Using VASP with PBE, we computed the formation energy, maximum atomic spin moment, density and mean nearest-neighbour distance of 18 crystals of space group R-3m. The table summarizes the results.

| crystal | formation energy (eV/atom) | max. spin moment of an atom (μB) | density (g/cm³) | mean nearest-neighbour distance (Å) |
|---|---|---|---|---|
| Co3BiO8 | -0.8763 | 0.49 | 5.77 | 1.91 |
| Hf3V2N5 | -1.3979 | 0.68 | 11.09 | 2.18 |
| Li3FeNi3O8 | -1.2789 | 1.58 | 4.61 | 1.94 |
| NbCrC2 | -0.2179 | 1.84 | 6.98 | 2.14 |
| TiMn2B6 | -0.5064 | 1.97 | 5.16 | 1.92 |
| Li4MnCo3O8 | -1.5884 | 2.23 | 4.83 | 1.99 |
| Nb3CrN4 | -0.8472 | 2.34 | 7.79 | 2.16 |
| Ta3Fe3S8 | -0.6196 | 2.55 | 6.43 | 2.29 |
| Fe4Ni3 | 0.0282 | 2.56 | 8.28 | 2.51 |
| Fe3Ni2 | 0.0434 | 2.70 | 8.20 | 2.44 |
| Fe4Pd | 0.0562 | 2.74 | 8.63 | 2.47 |
| InFe2Co4Si | -0.1517 | 2.84 | 8.31 | 2.39 |
| InFe2Co4Pb | 0.1919 | 2.93 | 10.05 | 2.57 |
| NaCrSe2 | -0.8101 | 3.01 | 4.58 | 2.68 |
| TaNbMn2Ru4 | -0.2079 | 3.47 | 11.01 | 2.68 |
| Mn2PI | -0.2312 | 3.73 | 5.50 | 2.60 |
| Mn2PCl | -0.4047 | 3.78 | 4.10 | 2.51 |
| EuZnSe2 | -1.1306 | 6.60 | 6.44 | 2.83 |

In this set, the maximum atomic spin moment is largest for EuZnSe2 (6.60 μB) and smallest for Co3BiO8 (0.49 μB). Broadly, a larger mean nearest-neighbour distance goes with a larger maximum atomic spin moment in this set. Despite a mean nearest-neighbour distance of 2.18 Å, larger than the 1.92 Å of TiMn2B6, Hf3V2N5 has a maximum atomic spin moment of 0.68 μB, which is smaller than the 1.97 μB of TiMn2B6. Taken as a group, the 3 crystals that contain oxygen have a mean maximum atomic spin moment of 1.43 μB, while the others have one of 2.92 μB.